The formation energy, band gap and maximum atomic spin moment given here for 11 crystals of space group R3 were obtained by calculation, with LDA as the method and VASP as the code. The mean atomic mass is taken from the chemical formula and does not depend on the calculations.

\begin{tabular}{lrrrr}
\hline
crystal & formation energy (eV/atom) & band gap (eV) & max. spin moment of an atom (μB) & mean atomic mass (u) \\
\hline
GdGa3O6 & -2.59 & 2.9 & 6.78 & 46 \\
TiMn2SnO6 & -2.16 & 0.3 & 4.11 & 37 \\
HfTiMn2O6 & -2.74 & 0.6 & 4.04 & 43 \\
ScFe2BiO6 & -2.07 & 0.0 & 3.37 & 46 \\
Zn4CdCoO6 & -1.44 & 0.0 & 2.46 & 44 \\
Fe3RuPb4 & 0.57 & 0.0 & 2.18 & 137 \\
Fe3RuSn4 & 0.06 & 0.0 & 1.42 & 93 \\
Fe4Si3Pb & -0.18 & 0.0 & 1.27 & 64 \\
Cu2GeSnO6 & -1.43 & 0.0 & 0.63 & 41 \\
ZnCuGe2O6 & -1.71 & 0.0 & 0.62 & 37 \\
Co3RuSi3Ge & -0.59 & 0.0 & 0.18 & 54 \\
\hline
\end{tabular}

Looking at the formation energy column, Fe3RuPb4 stands at the top with 0.57 eV/atom, whereas HfTiMn2O6, at -2.74 eV/atom, has the lowest formation energy of the table. As a broad tendency, the crystals with a larger band gap are the ones with a lower formation energy, though not in every case. Not every pair fits the tendency. The band gap of GdGa3O6 (2.9 eV) is larger than that of HfTiMn2O6 (0.6 eV), but the formation energy of GdGa3O6, -2.59 eV/atom, is higher than the -2.74 eV/atom found for HfTiMn2O6. A mean formation energy of -2.02 eV/atom is found for the 7 crystals that contain oxygen, and one of -0.04 eV/atom for the remaining crystals.

Band gaps calculated with LDA are usually smaller than measured ones.